**Minimum optical phonon frequency, maximum zone-centre phonon frequency without LO shift and transverse speed of sound computed for crystals of space group C2 that contain nitrogen**

For 14 crystals of space group C2 that contain nitrogen we calculated the minimum optical phonon frequency, maximum zone-centre phonon frequency without LO shift and transverse speed of sound with PET-MAD-S 1.6, using UPET, and the results are collected in the table below.

| crystal | min. optical phonon at Γ (cm⁻¹) | max. phonon at Γ, no LO shift (cm⁻¹) | transverse speed of sound (km/s) |
|---|---|---|---|
| Sc2B3N5 | 140.78 | 1223.0 | 5.556 |
| Si3Ge3N8 | 183.50 | 928.9 | 5.292 |
| Al4N3F3 | 146.84 | 852.2 | 4.899 |
| Sc3Ga2InN6 | 120.87 | 657.8 | 4.435 |
| TaNb2CN2 | 215.86 | 618.6 | 4.411 |
| Nb2WCN2 | 208.71 | 602.0 | 4.329 |
| In2B3N5 | 101.63 | 1205.9 | 4.166 |
| TaNbN2 | 155.07 | 705.9 | 3.967 |
| HfTiN2 | 117.37 | 605.7 | 3.729 |
| Ga4N3F3 | 137.62 | 779.3 | 3.418 |
| Al5Sb2AsN2 | 100.56 | 618.3 | 3.265 |
| Hf3Ge3N8 | 58.21 | 861.7 | 2.639 |
| AlIn4As3N2 | 74.89 | 604.5 | 2.631 |
| In5Sb2AsN2 | 54.19 | 482.1 | 2.179 |

At one end of the range sits Sc2B3N5, whose transverse speed of sound is 5.556 km/s, and at the other end sits In5Sb2AsN2, with 2.179 km/s. The transverse speed of sound tends to follow the minimum optical phonon frequency, being higher for most crystals whose minimum optical phonon frequency is higher. A counterexample is TaNb2CN2, whose minimum optical phonon frequency (215.86 cm⁻¹) is higher than that of Sc2B3N5 (140.78 cm⁻¹) but whose transverse speed of sound (4.411 km/s) is lower than the value for Sc2B3N5 (5.556 km/s). Taken as a group, the 3 crystals that contain arsenic average 2.692 km/s in transverse speed of sound, against 4.258 km/s for all other entries. Some of these crystals exist only on paper, and calculations like these do not show which of them can be made.